**Calculated Young's modulus and maximum zone-centre phonon frequency without LO shift for crystals of three elements**

For this part of the report we calculated the Young's modulus and maximum zone-centre phonon frequency without LO shift of 17 crystals of three elements using MACE-MPA-0 in MACE 0.3.16, and the results are collected in the table.

```
crystal       structure  Young's modulus (GPa)  max. phonon at Γ, no LO shift (cm⁻¹)
TaW2N3             Amm2                    449                                 520.3
VWN2              P-6m2                    401                                 449.5
NiPtRu2              Cm                    331                                 198.4
HfNbC2            P-3m1                    288                                 553.5
TiTa5N3              Cm                    286                                 572.2
ZrHfO4             R-3m                    247                                 574.3
FeCoNi2            P4mm                    210                                 247.8
Ni3IrSi4             Pm                    194                                 392.5
MnCoPd6          P4/mmm                    162                                 201.3
Co3Cu3Sn2          Pmm2                    126                                 213.0
Sc2AsSe            R-3m                    124                                 211.2
HfCoW              Fmmm                    121                                 207.4
Zn4Ni3Ag           Cmmm                    101                                 213.3
CaPbO2            P-6m2                     80                                 411.9
NiReGe     half-Heusler                     75                                 193.8
LaIn2Sn          P4/mmm                     71                                 133.9
Ge3Sn2Te5          C2/m                     64                                 136.8
```

The Young's modulus ranges from 64 GPa for Ge3Sn2Te5 up to 449 GPa for TaW2N3. In general, the Young's modulus and the maximum zone-centre phonon frequency without LO shift go up together, although not in every case. This does not hold for NiPtRu2 and CaPbO2, though: the Young's modulus of NiPtRu2 is higher (331 GPa compared with 80 GPa), yet its maximum zone-centre phonon frequency without LO shift is lower than that of CaPbO2 (198.4 cm⁻¹ compared with 411.9 cm⁻¹). Likewise, for VWN2 and ZrHfO4 the Young's modulus is higher for VWN2 (401 GPa against 247 GPa), but the maximum zone-centre phonon frequency without LO shift does not go along with it: 449.5 cm⁻¹ for VWN2 is lower than 574.3 cm⁻¹ for ZrHfO4.